### Crystals that contain manganese compared by bulk modulus and longitudinal speed of sound

For 8 crystals that contain manganese, the bulk modulus and longitudinal speed of sound shown below come from calculations with MACE-MPA-0, run in MACE 0.3.16. Not every crystal listed here is guaranteed to be makeable. Calculations of this kind cannot settle that, and some exist only on paper.

```
crystal,bulk modulus (GPa),longitudinal speed of sound (km/s)
Zr3Mn3Sn2 (P-6m2),65.35,3.506
Mn3Cu2AuSn2 (Pm),78.78,3.585
LiMnS2 (R-3m),39.73,4.856
HfNb2MnP2 (Pmn2_1),156.78,5.247
Mn2Fe3Co3 (Pmma),147.97,5.478
YMn6Si3Ge2Sn (P-6m2),115.01,5.717
MnFeCo2 (P4/mmm),193.35,6.272
MnCrB8 (C2/m),300.12,11.561
```

MnCrB8 tops the list for bulk modulus with 300.12 GPa, while LiMnS2 comes last with 39.73 GPa. By and large, the higher the bulk modulus, the higher the longitudinal speed of sound. Not every pair fits. With a bulk modulus of 156.78 GPa, HfNb2MnP2 is ahead of YMn6Si3Ge2Sn at 115.01 GPa, but its longitudinal speed of sound of 5.247 km/s is lower than the 5.717 km/s of YMn6Si3Ge2Sn. Split the table in two. The 3 crystals that contain tin average 86.38 GPa in bulk modulus, the remainder 167.59 GPa.